**A table of density and volume per atom for crystals of space group P3m1**

For 15 crystals of space group P3m1, we calculate the density and volume per atom with r2SCAN, running the calculations in GPAW 26.7.0, and collect the results in the table below. One column, the mean atomic mass, stands apart: the formula determines it, not the calculations.

```
crystal,density (g/cm³),volume per atom (Å³),mean atomic mass (u)
CdHgS2,6.062,25.8,94
Zn2PBr,4.194,23.9,60
Co5Ni2Si2Ge2,7.895,11.7,56
SiGe11,5.058,22.6,69
MoSi2C3,4.642,11.2,31
VMoP2,6.213,14.0,52
TiAl3Pt,6.236,17.3,65
Ti2CN,5.133,9.8,30
Au3PdSn,13.658,19.8,163
Ge3Sn2Pb4C3,7.750,23.6,110
ScInO3,5.873,11.8,42
AlInAsN,5.093,18.8,58
BaAlGeH,4.561,21.7,59
YGaP2,3.545,25.8,55
Al2GaSb3,4.641,29.2,81
```

Where the volume per atom is larger, the mean atomic mass tends to be higher too. Compare YGaP2 with Au3PdSn. The volume per atom is larger for YGaP2, 25.8 Å³ against 19.8 Å³, and still the mean atomic mass of YGaP2 is lower: 55 u against 163 u. The largest volume per atom belongs to Al2GaSb3 (29.2 Å³) and the smallest to Ti2CN (9.8 Å³).

Calculations like these say nothing about whether each crystal can be made, and some of the crystals are purely theoretical.